### Table of volume per atom and density for crystals of space group P-6m2

For 13 crystals of space group P-6m2 I computed volume per atom and density at the PBEsol level in the unnamed code. The table gives the values. I did not calculate the mean atomic mass. It is taken from the formula of each crystal.

| crystal | volume per atom (Å³) | mean atomic mass (u) | density (g/cm³) |
|---|---|---|---|
| CaMg14W | 22.22 | 35.26 | 2.6 |
| Si2GeSn | 23.90 | 61.88 | 4.3 |
| RuMo3Si4 | 14.10 | 62.66 | 7.4 |
| Ru3MoSi4 | 13.42 | 63.94 | 7.9 |
| ZrHf3Nb4N8 | 10.94 | 69.40 | 10.5 |
| Al3Hg | 17.92 | 70.38 | 6.5 |
| Ni2Pd2SiGe | 12.82 | 71.82 | 9.3 |
| LaGaNi4 | 14.43 | 73.90 | 8.5 |
| Hf3TiN4 | 10.92 | 79.92 | 12.2 |
| MgAg7 | 16.80 | 97.42 | 9.6 |
| HfWN2 | 10.78 | 97.59 | 15.0 |
| Pd2TeSe | 19.47 | 104.85 | 8.9 |
| K3In3Bi2 | 36.21 | 109.96 | 5.0 |

The largest volume per atom in the table belongs to K3In3Bi2 (36.21 Å³), the smallest to HfWN2 (10.78 Å³). Crystals with a higher density mostly have a smaller volume per atom. An exception is MgAg7: its density (9.6 g/cm³) is higher than that of Ru3MoSi4 (7.9 g/cm³), yet its volume per atom (16.80 Å³) is larger than that of Ru3MoSi4 (13.42 Å³). Although the atoms of MgAg7 take up more room than those of Ru3MoSi4, MgAg7 is the denser of the two. This follows from the mean atomic mass, which is 97.42 u for MgAg7 and 63.94 u for Ru3MoSi4. Since density is that mass over the volume per atom, the heavier atoms outweigh the extra volume. The 3 crystals that contain hafnium have a mean volume per atom of 10.88 Å³. The others have a mean of 19.13 Å³.